The Poisson's ratio, elastic constant C11 and elastic constant C13 shown below were computed for 10 crystals of space group P-3m1 using MACE-MPA-0 in MACE.

| crystal | Poisson's ratio | C11 (GPa) | C13 (GPa) |
|---|---|---|---|
| Nb3CN2 | 0.377 | 449 | 287 |
| VMo3N4 | 0.299 | 625 | 266 |
| TiTaN2 | 0.299 | 565 | 186 |
| LaYSc2O6 | 0.310 | 217 | 105 |
| FeCoPd | 0.324 | 283 | 93 |
| Ba3Hf2SnO9 | 0.246 | 271 | 90 |
| VCrAs2 | 0.202 | 104 | 84 |
| Mg2GeO4 | 0.275 | 160 | 57 |
| Y3C2I | 0.273 | 172 | 34 |
| LiNiSn2 | 0.265 | 75 | 22 |

In most cases, a crystal with a higher elastic constant C13 than another also has a higher Poisson's ratio. Among the departures from this tendency is VMo3N4. Its elastic constant C13 of 266 GPa exceeds the 93 GPa of FeCoPd, whereas its Poisson's ratio (0.299) is lower than the 0.324 found for FeCoPd. The mean Poisson's ratio is 0.325 among the 3 crystals that contain nitrogen and 0.271 among the remaining ones. Of all entries, Nb3CN2 shows the highest Poisson's ratio and VCrAs2 the lowest.